Formation energy, minimum direct gap and volume per atom across a set of crystals that contain chlorine

Below, 14 crystals that contain chlorine are compared by their formation energy, minimum direct gap and volume per atom, each calculated with PBE as implemented in CP2K.

| crystal | structure | formation energy (eV/atom) | minimum direct gap (eV) | volume per atom (Å³) |
|---|---|---|---|---|
| PtPbCl6 | R-3m | -0.760 | 1.492 | 34.35 |
| K2InAgCl6 | Fm-3m | -1.402 | 0.917 | 29.13 |
| CsPbCl3 | cubic perovskite | -1.585 | 2.140 | 38.25 |
| Cs2AgAsCl6 | Fm-3m | -1.278 | 2.288 | 29.74 |
| Cs2PbCl6 | Fm-3m | -1.415 | 1.225 | 35.20 |
| RbLaCl4 | R-3m | -2.340 | 4.840 | 32.94 |
| Na3ICl2 | P-3m1 | -1.714 | 2.837 | 26.89 |
| CsTlBrCl | P4mm | -1.501 | 2.983 | 44.17 |
| CsRbZrCl6 | F-43m | -2.045 | 3.718 | 33.41 |
| Ca2SbCl | P3m1 | -1.472 | 1.455 | 34.77 |
| Os2P2NCl | Pc | 0.108 | 0.437 | 14.20 |
| SrCl2 | fluorite | -2.569 | 5.402 | 29.55 |
| Rb4Br3Cl | Pm-3m | -1.877 | 4.264 | 42.18 |
| CsAu3PCl | P3m1 | -0.390 | 0.712 | 32.81 |

The formation energy and the minimum direct gap tend to run counter to each other, with a higher formation energy generally accompanied by a smaller minimum direct gap. Not every crystal follows this pattern. Compare Cs2AgAsCl6 and Ca2SbCl, whose formation energy values are -1.278 eV/atom and -1.472 eV/atom, respectively. Although the formation energy of Cs2AgAsCl6 is higher, its minimum direct gap (2.288 eV) is larger than that of Ca2SbCl (1.455 eV).

The largest minimum direct gap in the table belongs to SrCl2 (5.402 eV), and the smallest to Os2P2NCl (0.437 eV). On average, the minimum direct gap comes to 4.274 eV for the 3 crystals that contain rubidium and to 1.990 eV for the others.